## Gallium-doped crystals that contain nickel compared by density of states near the Fermi level, change in volume per atom and substitution energy

Collected below are 14 gallium-doped crystals that contain nickel and their density of states near the Fermi level, change in volume per atom and substitution energy, each value the result of a PBEsol calculation in VASP.

| crystal | crystal structure | defect | DOS within 0.4 eV of the Fermi level (states/eV per atom) | change in volume (%) | substitution energy (eV) |
|---|---|---|---|---|---|
| Co2NiRuSi8 | P4/mmm | Ga-doped, cell of 24 atoms | 0.274 | 3.9 | 2.366 |
| Co2NiS4 | spinel | Ga-doped, cell of 28 atoms | 0.501 | 2.9 | 0.198 |
| Al2CoNi | P4/mmm | Ga-doped, cell of 32 atoms | 0.488 | 2.0 | 1.770 |
| CoNiSi4 | Pmmn | Ga-doped, cell of 24 atoms | 0.229 | 1.0 | 0.535 |
| Co3NiSi8 | Pm-3m | Ga-doped, cell of 24 atoms | 0.326 | 1.0 | 0.717 |
| Ni2MoSi3 | R3m | Ga-doped, cell of 24 atoms | 0.475 | 0.8 | 0.111 |
| Co2NiSi6 | P-3m1 | Ga-doped, cell of 36 atoms | 0.291 | 0.7 | 0.780 |
| FeCo2Ni | P4/mmm | Ga-doped, cell of 32 atoms | 1.052 | 0.4 | -0.564 |
| NiSiAs | half-Heusler | Ga-doped, cell of 24 atoms | 0.525 | 0.3 | -0.330 |
| AlNiCu | I4mm | Ga-doped, cell of 27 atoms | 0.431 | 0.2 | 0.432 |
| Al2Ni | I4/mmm | Ga-doped, cell of 27 atoms | 0.281 | 0.1 | 0.158 |
| Al3Ni | Pmmm | Ga-doped, cell of 32 atoms | 0.375 | 0.0 | 0.011 |
| NbAl2Ni | I-4m2 | Ga-doped, cell of 36 atoms | 0.797 | -0.1 | 0.034 |
| ScNi2Sb | Heusler | Ga-doped, cell of 32 atoms | 0.527 | -1.1 | -0.041 |

As a rule, the substitution energy falls as the density of states near the Fermi level rises in this table. The tendency has exceptions, among them Ga-doped Al2CoNi and Ga-doped Al2Ni. Although the density of states near the Fermi level of Ga-doped Al2CoNi is higher, at 0.488 states/eV per atom against 0.281 states/eV per atom, its substitution energy is higher: 1.770 eV against 0.158 eV. The 6 crystals that contain silicon have a mean density of states near the Fermi level of 0.353 states/eV per atom, the others one of 0.556 states/eV per atom. Looking at density of states near the Fermi level alone, Ga-doped FeCo2Ni leads with 1.052 states/eV per atom, and Ga-doped CoNiSi4 trails with 0.229 states/eV per atom. Only neutral defects are considered, and the energies count atoms as exchanged with the pure elements.